### Debye temperature, mean nearest-neighbour distance, refractive index and minimum direct gap for a set of crystals of space group P4/mmm

For 6 crystals of space group P4/mmm, the Debye temperature, mean nearest-neighbour distance, refractive index and minimum direct gap were calculated with PBEsol in VASP 6.6.1 and collected in the table below.

```
crystal    elastic Debye temperature (K)  mean nearest-neighbour distance (Å)  long-wavelength refractive index  minimum direct gap (eV)
CsMg4P3                              317                                2.710                               2.6                     1.32
RbHf2InO6                            438                                2.148                               2.1                     1.61
Rb2PtCl4                             148                                2.594                               1.7                     1.96
Na2TaNbO6                            642                                2.132                               2.4                     2.00
SrZrSeO2                             430                                2.376                               2.5                     2.21
Rb4HCl3                              179                                3.159                               1.6                     3.45
```

Where the Debye temperature was higher, the mean nearest-neighbour distance was mostly smaller. CsMg4P3 and Rb2PtCl4 did not fit this. The Debye temperature of CsMg4P3 was higher (317 K against 148 K), but its mean nearest-neighbour distance, 2.710 Å, was larger than the 2.594 Å of Rb2PtCl4. The Debye temperature was highest for Na2TaNbO6 and lowest for Rb2PtCl4, with values of 642 K and 148 K. Of the crystals in the table, 3 contain oxygen. Their mean Debye temperature was 503 K, against 215 K for the others.